The table summarizes the formation energy, shear modulus and Fermi velocity computed for 7 crystals of two elements, using the r2SCAN method as implemented in the unnamed plane-wave code.

| crystal | structure | formation energy (eV/atom) | shear modulus (GPa) | mean Fermi velocity (×10⁵ m/s) |
|---|---|---|---|---|
| Cd3Cu | Cu3Au type | 0.105 | 15.8 | 12.52 |
| AuPb | NiAs type | −0.116 | 16.4 | 12.22 |
| AlPd | R-3m | −0.731 | 58.1 | 10.12 |
| InAs | rock salt | −0.159 | 32.5 | 7.89 |
| NbIr3 | Cu3Au type | −0.673 | 219.4 | 6.56 |
| MoP | NiAs type | −0.648 | 153.6 | 6.05 |
| IrW | Pmma | −0.298 | 198.3 | 6.03 |

The upper end of the shear modulus range is occupied by NbIr3 (219.4 GPa) and the lower end by Cd3Cu (15.8 GPa). As a general tendency, crystals whose Fermi velocity is higher have a lower shear modulus. One counterexample is found in AlPd, whose Fermi velocity is higher than that of InAs (10.12 ×10⁵ m/s against 7.89 ×10⁵ m/s) while its shear modulus is higher (58.1 GPa against 32.5 GPa).